Crystals of three elements: calculated longitudinal speed of sound, transverse speed of sound and elastic constant C33

For 11 crystals of three elements, the longitudinal speed of sound, transverse speed of sound and elastic constant C33 were calculated with SevenNet-0 using SevenNet 0.13.0, and the values are given below. The mean atomic mass in the table is not a result of the calculations but follows from the formula.

<table>
<tr><th>crystal</th><th>longitudinal speed of sound (km/s)</th><th>transverse speed of sound (km/s)</th><th>mean atomic mass (u)</th><th>C33 (GPa)</th></tr>
<tr><td>Hg6TeSe5 (P3m1)</td><td>2.59</td><td>1.020</td><td>143.83</td><td>60</td></tr>
<tr><td>Zr6TiTe2 (P-62m)</td><td>4.15</td><td>1.922</td><td>94.49</td><td>102</td></tr>
<tr><td>TaCo2Ni (R-3m)</td><td>5.10</td><td>2.077</td><td>89.38</td><td>339</td></tr>
<tr><td>Co3NiPt (P3m1)</td><td>4.46</td><td>1.631</td><td>86.11</td><td>360</td></tr>
<tr><td>HfTaO4 (P-4m2)</td><td>4.85</td><td>2.258</td><td>70.57</td><td>253</td></tr>
<tr><td>GaAlAs2 (R3m)</td><td>4.88</td><td>2.638</td><td>61.64</td><td>111</td></tr>
<tr><td>Mn2Co3Ni3 (P4mm)</td><td>4.46</td><td>2.373</td><td>57.84</td><td>127</td></tr>
<tr><td>TiMoC (R3m)</td><td>6.45</td><td>3.479</td><td>51.94</td><td>271</td></tr>
<tr><td>Al4Ni3Ru (P4/mmm)</td><td>6.03</td><td>2.530</td><td>48.13</td><td>223</td></tr>
<tr><td>Si5SnC6 (P3m1)</td><td>8.99</td><td>5.076</td><td>27.60</td><td>381</td></tr>
<tr><td>K2ZnH4 (I4/mmm)</td><td>4.39</td><td>2.507</td><td>21.09</td><td>30</td></tr>
</table>

A tendency is seen for the elastic constant C33 to rise with the longitudinal speed of sound: a higher longitudinal speed of sound mostly goes with a higher elastic constant C33. This tendency is not followed by Al4Ni3Ru and Co3NiPt. Although Al4Ni3Ru has the higher longitudinal speed of sound (6.03 km/s, compared with 4.46 km/s for Co3NiPt), its elastic constant C33 of 223 GPa is lower than the 360 GPa of Co3NiPt. The elastic constant C33 ranges from 30 GPa for K2ZnH4 to 381 GPa for Si5SnC6.